For 8 point defects in crystals that contain gallium we have calculated the outward shift of the neighbours and maximum shift of a host atom with PBEsol, and the runs were done in VASP 6.6.1. The results are tabulated below.

```
crystal     crystal structure                                                                  defect  mean outward shift of neighbours (Å)  max. shift of a host atom (Å)
GaIn2Sb3                 Imm2                                            Ga vacancy, cell of 29 atoms                                 -0.37                          0.436
AlGaIn2As4                R3m             Ga-on-As antisite (next to 1 Al and 3 In), cell of 32 atoms                                  0.01                          0.150
Ga2AsP                    R3m                                      As-on-P antisite, cell of 28 atoms                                  0.07                          0.069
AlGa2In2P5                 Cm        Ga-on-P antisite (next to 2 Al, 1 Ga and 1 In), cell of 30 atoms                                  0.07                          0.141
GaInAsP                  P3m1              In-on-Ga antisite (next to 1 As and 3 P), cell of 32 atoms                                  0.12                          0.163
GaAlP2                    R3m              Al-on-P antisite (next to 1 Al and 3 Ga), cell of 28 atoms                                  0.12                          0.178
Ga2InSb2As                 Cm                       In-on-Ga antisite (site 3 of 4), cell of 36 atoms                                  0.13                          0.135
GaAl3N4                    Cm  Ga vacancy, −2.25% biaxial strain in the (001) plane, cell of 31 atoms                                  0.14                          0.153
```

Maximum shift of a host atom runs from 0.069 Å for the As-on-P antisite in Ga2AsP up to 0.436 Å for the Ga vacancy in GaIn2Sb3. Sorting by maximum shift of a host atom does not bring the outward shift of the neighbours into any recognisable order here.